What this table holds is the work function and net spin moment per atom of 7 films with (10-10) faces. None of it is measured: every value comes from r2SCAN calculations run in the unnamed code. Before any of this, the structures had been relaxed with a different method, PBEsol.

```
crystal              crystal structure                     film  work function (eV)  net moment per atom (μB)
Co(10-10)                          hcp                   12.8 Å               4.762                     1.763
NiPd(10-10)                       R-3m                    6.1 Å               4.753                     0.573
FeNi(10-10)                       R-3m                    5.7 Å               4.571                     1.861
FeSn(10-10)                     P6/mmm                   12.0 Å               4.277                     1.159
EuIn2Bi2(10-10)                  P-3m1                   13.9 Å               4.048                     1.432
Hf2Mn5Pd3Ge5(10-10)                  –  10 Å, Hf at the surface               3.785                     1.137
GdMgGa(10-10)                    P-62m                   18.8 Å               3.158                     2.468
```

GdMgGa(10-10) comes out with the largest net spin moment per atom in the table, 2.468 μB, while NiPd(10-10) has the smallest, 0.573 μB. As far as this table goes, the work function and the net spin moment per atom have no clear connection. The work function of Co(10-10) is 4.762 eV and that of NiPd(10-10) is 4.753 eV, about the same. Their net spin moments per atom, though, come out quite different: 1.763 μB and 0.573 μB.